Exercise: comparing mean nearest-neighbour distance and surface energy across films with (110) faces

For this exercise, 14 films with (110) faces were calculated with PET-OMAD-S in UPET, and the table gives their mean nearest-neighbour distance and surface energy.

```
crystal         crystal structure    film  mean nearest-neighbour distance (Å)  surface energy (J/m²)
HfTa2C3(110)               I4/mmm   9.0 Å                                 2.17                  1.692
CdSnAs2(110)                I-42d   8.6 Å                                 2.60                  0.508
GaN(110)                rock salt   7.5 Å                                 2.04                  1.944
TiPtGe(110)          half-Heusler   4.2 Å                                 2.47                  1.932
HgPd(110)                  P4/mmm   6.3 Å                                 2.78                  0.975
Ba2LiOsO6(110)              Fm-3m   5.7 Å                                 2.02                  0.685
LuS(110)                rock salt   5.6 Å                                 2.62                  0.811
Zr2CuOs(110)               P4/mmm   6.9 Å                                 2.72                  1.717
TiVSi4(110)                  F222   4.0 Å                                 2.45                  1.930
PdPtSiGe(110)              Pmc2_1   9.3 Å                                 2.44                  1.111
KCl(110)                CsCl type  15.9 Å                                 3.21                  0.205
Zn2GeO4(110)                I-42d   5.0 Å                                 1.80                  0.801
BAs(110)              zinc blende   8.5 Å                                 2.03                  1.621
In2AsP(110)                 I-42d   4.2 Å                                 2.53                  0.526
```

Looking down the mean nearest-neighbour distance column, the largest value belongs to KCl(110) (3.21 Å) and the smallest to Zn2GeO4(110) (1.80 Å). The surface energy does not follow the mean nearest-neighbour distance in any clear way for these crystals.